# Mean nearest-neighbour distance, density of states near the Fermi level and surface energy across a set of films that contain titanium

The table below lists the mean nearest-neighbour distance, density of states near the Fermi level and surface energy of 6 films that contain titanium, all calculated with PBE in VASP.

```
crystal          crystal structure    film  mean nearest-neighbour distance (Å)  DOS within 0.2 eV of the Fermi level (states/eV per atom)  surface energy (J/m²)
TiCu(11-20)                WC type   8.1 Å                                2.480                                                       1.22                    1.5
TiNbCN(11-20)                  R3m   4.6 Å                                2.090                                                       0.49                    2.9
TiTa2C3(001)                  Immm  14.1 Å                                2.175                                                       0.31                    3.6
TiAl3Ni2(10-10)              P-3m1   9.7 Å                                2.469                                                       0.73                    1.3
Ti2CN(10-10)                 P-3m1   5.2 Å                                2.053                                                       0.77                    2.3
TiVSi4(010)                   Amm2   7.0 Å                                2.454                                                       0.55                    1.8
```

- In most cases, the crystal with the higher surface energy has the lower density of states near the Fermi level.
- The tendency does not hold for TiCu(11-20) and TiAl3Ni2(10-10). The surface energy of TiCu(11-20) is higher, 1.5 J/m² against 1.3 J/m², but its density of states near the Fermi level, 1.22 states/eV per atom, is higher than that of TiAl3Ni2(10-10), 0.73 states/eV per atom.
- No crystal in the table exceeds TiCu(11-20) in density of states near the Fermi level (1.22 states/eV per atom), and none falls below TiTa2C3(001) (0.31 states/eV per atom).